**Electronic permittivity and effective hole mass of crystals that contain oxygen**

Listed below are 7 crystals that contain oxygen together with their electronic permittivity and effective hole mass. The values come from PBE calculations performed in Quantum ESPRESSO.

```
crystal,electronic relative permittivity,hole mass (mₑ)
NaMgBO3 (C2/c),2.736,1.61
CaHClO (P6_3mc),2.863,1.41
Al2O3 (R-3),3.173,2.03
SrO (rock salt),3.775,0.86
LiNbO3 (R3c),5.255,2.04
ZrTiO4 (Cmmm),6.400,2.15
TiO2 (P4_2/mnm),7.840,3.36
```

Of all entries, TiO2 shows the highest electronic permittivity (7.840). At the other end stands NaMgBO3, with 2.736. A larger effective hole mass usually goes with a higher electronic permittivity in this table. The trend does not hold for NaMgBO3 and SrO. Although the effective hole mass of NaMgBO3 is larger (1.61 mₑ compared with 0.86 mₑ), its electronic permittivity of 2.736 is lower than the 3.775 of SrO. Although their effective hole masses are almost equal, at 2.03 mₑ and 2.04 mₑ, Al2O3 and LiNbO3 differ markedly in electronic permittivity: 3.173 against 5.255.